## Crystals that contain selenium: calculated elastic constant C13, elastic constant C33 and volume per atom

This table records the calculated elastic constant C13, elastic constant C33 and volume per atom for 11 crystals that contain selenium. All calculations were done with PBEsol in SIESTA.

| crystal | structure | C13 (GPa) | C33 (GPa) | volume per atom (Å³) |
|---|---|---|---|---|
| KAu3Se2 | P-3m1 | 19 | 27 | 25.9 |
| Ba3SeS2 | P-6m2 | 28 | 86 | 33.2 |
| Cd2TeSe | R3m | 32 | 71 | 31.7 |
| GaInSe2 | P4/mmm | 39 | 109 | 23.2 |
| Mn2TeSe | P3m1 | 42 | 68 | 27.7 |
| Sn2SeS | R-3m | 46 | 84 | 25.5 |
| Mg2SeS | P-4m2 | 46 | 63 | 24.9 |
| Mg2GaCuSe4 | I-42m | 47 | 73 | 24.4 |
| ZnCoSeO | P3m1 | 67 | 171 | 15.8 |
| ZrSe | NiAs type | 93 | 268 | 19.6 |
| CoPdSeO | R3m | 127 | 393 | 13.8 |

The elastic constant C13 and the volume per atom mostly ran in opposite directions: crystals with a higher elastic constant C13 generally showed a smaller volume per atom. The tendency did not hold for Sn2SeS and GaInSe2. Although the elastic constant C13 of Sn2SeS was higher (46 GPa, compared with 39 GPa), its volume per atom came out larger (25.5 Å³, compared with 23.2 Å³). Of the crystals in the table, Ba3SeS2 had the largest volume per atom, at 33.2 Å³, and CoPdSeO the smallest volume per atom, at 13.8 Å³.